### Minimum direct gaps across crystals of space group I-4m2 that contain sulfur

Take 6 crystals of space group I-4m2 that contain sulfur. Their minimum direct gaps, as listed below, were obtained from PBE0 calculations in VASP. The structures were relaxed beforehand. That was done with PBEsol. The mean atomic mass is not a calculated result. It follows directly from the formula.

| crystal | mean atomic mass (u) | minimum direct gap (eV) |
|---|---|---|
| Mg3Se2S | 44 | 4.5 |
| ZrHfSi2S8 | 49 | 3.5 |
| Zn3Se2S | 64 | 3.4 |
| Cd3Se2S | 88 | 2.3 |
| MgHg4S5 | 99 | 1.6 |
| In2CuSbS2 | 80 | 1.0 |

Mg3Se2S has the largest minimum direct gap here, 4.5 eV. In2CuSbS2 has the smallest, 1.0 eV. Now compare the mean atomic mass with the minimum direct gap. Crystals whose mean atomic mass is higher mostly have a smaller minimum direct gap. This is a tendency, not a strict rule.

Not every pair follows this. For Cd3Se2S, the mean atomic mass is 88 u, above the 80 u of In2CuSbS2. But the minimum direct gap of Cd3Se2S is 2.3 eV, which is larger than the 1.0 eV of In2CuSbS2. Take the 3 crystals that contain selenium as one group. Their minimum direct gap averages 3.4 eV. Everything else averages 2.0 eV.